## Crystals of space group Cmmm, calculated volumes per atom

This table holds calculated volumes per atom for 10 crystals of space group Cmmm. The calculations used SevenNet-l3i5 and were run in SevenNet 0.13.0. Mean atomic mass comes from the chemical formula, not from the calculations.

| crystal | volume per atom (Å³) | mean atomic mass (u) |
|---|---|---|
| HfTi3S4O4 | 15.18 | 42.86 |
| TiSi | 14.68 | 37.98 |
| Al3NiRu2 | 13.21 | 56.96 |
| LiNb2O5 | 12.71 | 34.09 |
| MgFeF4 | 11.95 | 26.02 |
| Ni5Pt | 11.73 | 81.42 |
| NbVO4 | 11.62 | 34.64 |
| HfVO4 | 11.48 | 48.90 |
| Ta3WC4 | 11.08 | 96.84 |
| VCrO4 | 10.22 | 27.82 |

We find no clear trend of the volume per atom with the mean atomic mass in this set.